The table lists the elastic constant C12, volume per atom and elastic constant C11 of 17 crystals of space group R-3m, calculated with MACE-MPA-0 in MACE.

```
crystal     C12 (GPa)  volume per atom (Å³)  C11 (GPa)
CsRbI2              7                55.233         17
Ca3In3CdPb         19                29.098         41
Cd2SbI             30                31.216         39
Lu2BiAs            36                26.314        104
HgSnSe2            45                25.904         70
MgGa2P2            46                19.789        127
Pb2SO              75                22.227         84
Fe3Ru3S8           76                15.753        132
MgZr4O8            93                14.074        215
AgAuPdSn           96                18.394        119
Hf5B4C            107                13.967        306
In2Au3Pd3         110                17.883        172
AlCo2Rh           111                12.515        297
TiSi5N8           144                 8.922        596
Al2Fe3Mo3         145                13.449        255
Al2RuB6           241                 8.430        435
AlRe3             282                14.563        480
```

A larger volume per atom mostly goes with a lower elastic constant C11 in this table. Compare AlRe3 and AlCo2Rh: volume per atom 14.563 Å³ against 12.515 Å³, elastic constant C11 480 GPa against 297 GPa. Despite the larger volume per atom, AlRe3 has the higher elastic constant C11. Mean volume per atom: 12.239 Å³ for the 4 crystals that contain aluminium, 22.983 Å³ for the rest.